Crystals of space group R3m that contain sulfur and their band gap and density

Let's start with the table. It has 13 crystals of space group R3m that contain sulfur, and the band gap and density for each come from calculations with PBEsol in VASP.

```
crystal       band gap (eV)  density (g/cm³)
Cd2Hg6Te6SeS            0.0              7.3
Cd2Hg5S7                0.0              6.8
Zn2Hg3Se2S3             0.0              6.8
MnFeSO                  0.0              5.6
AlAuS2                  0.0              5.6
Cd5TeSe2S2              0.0              5.4
Cd4TeSeS2               0.0              5.4
Zn4CdSe3S2              1.2              5.0
Zn4Cd3Se3S4             0.7              5.0
CdCuS2                  0.0              4.9
KTaS3                   0.2              4.6
Mg3PbS4                 1.5              3.4
Mg3CdSeS3               2.3              3.1
```

Among these crystals, Cd2Hg6Te6SeS has the highest density, 7.3 g/cm³, while Mg3CdSeS3 has the lowest, 3.1 g/cm³. If you sort by band gap, the density mostly goes down, so a larger band gap tends to come with a lower density.

If you compare Zn4CdSe3S2 with KTaS3, it goes against the trend. Zn4CdSe3S2 has the larger band gap (1.2 eV against 0.2 eV), and still its density (5.0 g/cm³) is higher than that of KTaS3 (4.6 g/cm³). The 3 crystals that contain mercury have a mean density of 7.0 g/cm³, and the rest have one of 4.8 g/cm³. It helps to remember that PBEsol usually gives band gaps smaller than those measured.